Maximum atomic spin moment and maximum gap near the Fermi level for a set of point defects in crystals that contain nitrogen

This table gives calculated values of the maximum atomic spin moment and maximum gap near the Fermi level for 12 point defects in crystals that contain nitrogen. The calculations used PBE+D3(BJ) as implemented in GPAW. Before these calculations, the structures were relaxed with a different method, PBE.

```
crystal     crystal structure                                                               defect  max. spin moment of an atom (μB)  max. gap near the Fermi level (eV)
Si3Ge3N8                 R-3m                           Si vacancy (6-fold site), cell of 27 atoms                             0.196                                 0.8
ZnAl6SnN8                  Pm                            N vacancy (site 4 of 6), cell of 31 atoms                             0.105                                 2.0
AlGa5N6                  P31m                                    Al interstitial, cell of 37 atoms                             0.136                                 1.1
GaAlN2                   C222  Pb-doped, −0.5% biaxial strain in the (110) plane, cell of 32 atoms                             0.118                                 1.6
Al2Ga3InN6               P3m1                                     N interstitial, cell of 37 atoms                             0.223                                 0.4
Si3N4                    P31c                            N vacancy (site 2 of 4), cell of 27 atoms                             0.110                                 2.4
Si5GeN8                   I-4                                            B-doped, cell of 28 atoms                             0.037                                 3.5
NaAgN2O4                   Cm                                                                25% C                             0.174                                 0.8
GaN               zinc blende                                     N interstitial, cell of 33 atoms                             0.181                                 1.0
Si2GeN4                 I-42d                                            C-doped, cell of 28 atoms                             0.229                                 1.5
Al5GaN6                    Cm                                                              8.33% C                             0.172                                 2.9
MgSiN2                 Pna2_1                                         Mg vacancy, cell of 31 atoms                             0.153                                 3.5
```

The maximum gap near the Fermi level and the maximum atomic spin moment broadly move in opposite directions: where the maximum gap near the Fermi level is larger, the maximum atomic spin moment is mostly smaller. One counterexample is C-doped Si2GeN4, whose maximum gap near the Fermi level of 1.5 eV is larger than that of NaAgN2O4 with 25% C (0.8 eV), although its maximum atomic spin moment, 0.229 μB, is larger than the 0.174 μB of NaAgN2O4 with 25% C. Grouping the table shows a mean maximum gap near the Fermi level of 2.3 eV among the 5 crystals that contain silicon and of 1.4 eV among the remainder.